Calculations with PBEsol in Quantum ESPRESSO 7.5 were carried out for 17 point defects in crystals that contain niobium, and the resulting defect formation energy and density of states near the Fermi level are collected below.

```
crystal    crystal structure                                                             defect  defect formation energy (eV)  DOS within 0.4 eV of the Fermi level (states/eV per atom)
NbIn3N4                Pm-3m                                Nb-on-In antisite, cell of 32 atoms                          -3.3                                                        0.3
Nb5C2N3                P-6m2                                  N-on-C antisite, cell of 40 atoms                          -2.4                                                        0.4
Ba2TiNbO6             P4/mmm                                   O interstitial, cell of 31 atoms                          -0.3                                                        0.1
TiNbSi4                 Amm2                                Nb-on-Ti antisite, cell of 30 atoms                           0.6                                                        0.4
Ta2NbC3               I4/mmm                C vacancy (next to 1 Nb and 5 Ta), cell of 29 atoms                           0.6                                                        0.4
ZrNbCN                P4/mmm                                   O interstitial, cell of 33 atoms                           1.0                                                        0.3
NbCo2            cubic Laves                                Nb-on-Co antisite, cell of 24 atoms                           1.3                                                        1.4
Ti2TaNbB8               Pmmm                                   H interstitial, cell of 25 atoms                           1.7                                                        0.3
TaNbAl6                 C2/m  Nb-on-Al antisite (next to 8 Al, 3 Nb and 1 Ta), cell of 24 atoms                           1.8                                                        0.3
TiNb2MoN4              P-3m1                                       Mo vacancy, cell of 31 atoms                           1.9                                                        0.4
HfNb3N4                P-6m2                                       Hf vacancy, cell of 31 atoms                           2.2                                                        0.2
NbAlRu2              Heusler                                Nb-on-Ru antisite, cell of 32 atoms                           2.2                                                        0.4
TaNb4N5                P-6m2                          N vacancy (site 3 of 3), cell of 39 atoms                           4.9                                                        0.2
TaNbC                   P3m1                                       Nb vacancy, cell of 26 atoms                           5.1                                                        0.4
NbSiC2                  P3m1                         Si vacancy (site 2 of 2), cell of 31 atoms                           6.1                                                        0.3
TiTaNbC3                I4mm                                       Ti vacancy, cell of 29 atoms                           6.3                                                        0.3
Ti3NbO8                 Cmmm                         Ti vacancy (site 2 of 2), cell of 23 atoms                           9.4                                                        0.5
```

At the ends of the range of the defect formation energy stand the Ti vacancy in Ti3NbO8 (9.4 eV) and the Nb-on-In antisite in NbIn3N4 (-3.3 eV). For the crystals listed, the density of states near the Fermi level shows no clear dependence on the defect formation energy.

The defects considered are neutral, and the energies refer to atoms exchanged with the pure elements.